### Crystals that contain nickel: calculated Poisson's ratio, longitudinal speed of sound, shear modulus and elastic constant C12

Using HSE06 calculations run in the unnamed code, the Poisson's ratio, longitudinal speed of sound, shear modulus and elastic constant C12 were determined for 14 crystals that contain nickel. The results are shown below.

| crystal | Poisson's ratio | longitudinal speed of sound (km/s) | shear modulus (GPa) | C12 (GPa) |
|---|---|---|---|---|
| ZrNiGe2 (P4/nmm) | 0.26 | 5.389 | 70.87 | 58.76 |
| TiNiGe (half-Heusler) | 0.26 | 6.559 | 94.95 | 111.43 |
| Al2NiCu (Heusler) | 0.30 | 6.376 | 68.83 | 127.13 |
| NbNi2Rh (P4/mmm) | 0.29 | 6.330 | 121.23 | 208.26 |
| In2Ni6C (Fm-3m) | 0.38 | 4.923 | 42.17 | 147.78 |
| In2Ni (P4/mmm) | 0.30 | 4.176 | 40.07 | 42.43 |
| SrTiNiAs2 (I-4m2) | 0.32 | 4.411 | 29.41 | 50.73 |
| Ta2Ni (I4/mcm) | 0.32 | 4.901 | 96.95 | 212.81 |
| Sr2NiCuSb2 (P-6m2) | 0.28 | 4.011 | 28.62 | 59.98 |
| CrNi4 (I4/m) | 0.33 | 6.302 | 91.40 | 161.45 |
| Ta2Al3Ni (P6_3/mmc) | 0.21 | 6.106 | 130.09 | 80.88 |
| Sr2NiCuP2 (P-6m2) | 0.26 | 5.199 | 42.64 | 66.82 |
| SrTaNiAs2 (I-4m2) | 0.34 | 3.862 | 27.71 | 66.77 |
| TiNi3 (Cu3Au type) | 0.30 | 6.495 | 100.58 | 163.81 |

At 212.81 GPa, the elastic constant C12 of Ta2Ni is highest among these crystals, and at 42.43 GPa, that of In2Ni is lowest. The elastic constant C12 and the shear modulus broadly rise together. Where the elastic constant C12 is higher, the shear modulus is usually higher too. Comparing CrNi4 with Ta2Al3Ni shows a departure from the tendency: CrNi4 has the higher elastic constant C12 (161.45 GPa versus 80.88 GPa) but the lower shear modulus (91.40 GPa versus 130.09 GPa). Averaged over the 4 crystals that contain strontium, the elastic constant C12 is 61.07 GPa, compared with 131.47 GPa for the others.